This table holds the calculated ionisation energy, mean nearest-neighbour distance and electron affinity of 12 films with (110) faces that contain nitrogen. The calculations were done in VASP at the LDA level.

| crystal | crystal structure | film | ionisation energy (eV) | mean nearest-neighbour distance (Å) | electron affinity (eV) |
|---|---|---|---|---|---|
| Si6SbN5O3(110) | – | 14 Å, Sb at the surface | 5.2 | 1.7164 | 4.51 |
| BN(110) | zinc blende | 12.8 Å | 6.9 | 1.5216 | 4.52 |
| LiSi2N3(110) | Cmc2_1 | 13.7 Å | 5.8 | 1.7409 | 2.22 |
| InAlN2(110) | I-42d | 9.9 Å | 5.6 | 1.9078 | 4.53 |
| ScAl2GaN4(110) | – | 8 Å, Ga at the surface | 5.2 | 2.0358 | 3.99 |
| LuYN2(110) | P4/mmm | 4.7 Å | 3.1 | 2.2102 | 2.69 |
| In3P2N(110) | – | 12 Å, N at the surface | 4.9 | 2.3268 | 4.81 |
| Ga3B2N5(110) | – | 8 Å, B at the surface | 6.2 | 1.6993 | 4.94 |
| ScAlN2(110) | – | 8 Å, Sc at the surface | 3.8 | 2.0503 | 2.65 |
| ScInN2(110) | P4/mmm | 9.0 Å | 4.1 | 2.1974 | 3.91 |
| YScAl2N4(110) | – | 8 Å, Y at the surface | 2.1 | 2.0426 | 1.94 |
| Al2Ga3N5(110) | – | 8 Å, Al at the surface | 5.6 | 1.8580 | 3.93 |

The highest ionisation energy in the table belongs to BN(110), with 6.9 eV, and the lowest to YScAl2N4(110), with 2.1 eV. Crystals with a larger mean nearest-neighbour distance mostly have a lower ionisation energy. An exception: In3P2N(110) has a mean nearest-neighbour distance of 2.3268 Å and YScAl2N4(110) one of 2.0426 Å, so the mean nearest-neighbour distance of In3P2N(110) is larger. Even so, the ionisation energy of In3P2N(110) (4.9 eV) is higher than that of YScAl2N4(110) (2.1 eV). Among the entries, 4 crystals contain scandium. Their ionisation energy averages 3.8 eV, and that of the other crystals 5.4 eV.